**Calculated density of states near the Fermi level and maximum zone-centre phonon frequency without LO shift of crystals that contain silver**

We calculated the density of states near the Fermi level and maximum zone-centre phonon frequency without LO shift of 18 crystals that contain silver with r2SCAN in the unnamed plane-wave code, and the table summarizes the results.

```
crystal    structure  DOS within 0.2 eV of the Fermi level (states/eV per atom)  max. phonon at Γ, no LO shift (cm⁻¹)
Zr3Ag     Cu3Au type                                                      1.330                                   189
AgRu3         P4/mmm                                                      1.240                                   202
TiAgPt2        P-6m2                                                      0.750                                   301
ZrAg          P4/nmm                                                      0.539                                   212
AgPtW2          Pmm2                                                      0.488                                   207
AgSn           P-3m1                                                      0.426                                   143
ZrZnAgC2       I-4m2                                                      0.406                                   625
NiAgSn2        P-3m1                                                      0.392                                   206
Al2CuAg      Heusler                                                      0.357                                   240
Al3Ag          P-6m2                                                      0.355                                   327
CuAg2         I4/mcm                                                      0.291                                   263
InAg3     Cu3Au type                                                      0.283                                   147
SrAg2Si2      I4/mmm                                                      0.280                                   409
Al3Ag2         P-3m1                                                      0.274                                   299
AgAu2Pd        F-43m                                                      0.270                                   159
MgAg       CsCl type                                                      0.269                                   205
SrAgGe3         I4mm                                                      0.242                                   207
ZnCd2Ag      Heusler                                                      0.186                                   128
```

Sorting the table by density of states near the Fermi level does not bring the maximum zone-centre phonon frequency without LO shift into any recognizable order. Looking at the density of states near the Fermi level column, the largest value is 1.330 states/eV per atom for Zr3Ag and the smallest is 0.186 states/eV per atom for ZnCd2Ag.